The table lists distance to the site's neighbours and change in volume per atom for 10 bromine-doped crystals, calculated with SevenNet-l3i5+D3(BJ) in SevenNet.

| crystal | crystal structure | defect | mean distance to neighbours (Å) | change in volume (%) |
|---|---|---|---|---|
| CuInS2 | P-4m2 | Br-doped, cell of 32 atoms | 2.7848 | 2.00 |
| Sn2SeS3 | R-3m | Br-doped, cell of 24 atoms | 2.8899 | 1.56 |
| In4TeSe2S | P3m1 | Br-doped, cell of 32 atoms | 2.8639 | 1.40 |
| BiSb3Te3Se3 | R3m | Br-doped, cell of 30 atoms | 3.1412 | 1.33 |
| WMo3Se4S4 | R3m | Br-doped, cell of 24 atoms | 2.5630 | 1.17 |
| ZnBeSe2 | P3m1 | Br-doped, cell of 36 atoms | 2.5619 | 1.11 |
| Cs4ZnCl6 | Im-3m | Br-doped, cell of 33 atoms | 3.5241 | 0.99 |
| SrCa4S5 | R-3m | Br-doped, cell of 30 atoms | 2.9949 | 0.65 |
| Mo2TeSe3 | P-3m1 | Br-doped, cell of 36 atoms | 2.5851 | -0.35 |
| BiI | C2/m | Br-doped, cell of 24 atoms | 2.9620 | -0.82 |

The largest distance to the site's neighbours belongs to Br-doped Cs4ZnCl6 (3.5241 Å), the smallest distance to the site's neighbours to Br-doped ZnBeSe2 (2.5619 Å). Between change in volume per atom and distance to the site's neighbours the table shows no evident link.